## Computed values of band gaps for crystals of space group R-3c that contain oxygen

For 12 crystals of space group R-3c that contain oxygen, the band gaps were calculated with PBE using ABINIT. The results are collected in the following table. All calculations start from geometries relaxed with PBEsol. The mean atomic mass is derived from the formula alone and does not come from the calculations.

```
crystal	band gap (eV)	mean atomic mass (u)
Al2O3	6.13	20.4
ScBO3	4.36	20.8
Lu2O3	4.09	79.6
ZnCO3	3.79	25.1
HfZnO3	3.61	58.4
Sr3LiSbO6	3.42	44.3
Sr3LiAsO6	3.07	40.1
NaNO3	3.04	17.0
InBO3	2.96	34.7
LiNbO3	2.59	29.6
TaAgO3	1.88	67.4
NbCuO3	0.35	40.9
```

The largest band gap in the table belongs to Al2O3, at 6.13 eV. The smallest belongs to NbCuO3, at 0.35 eV. Within this set, the band gap shows no evident dependence on the mean atomic mass.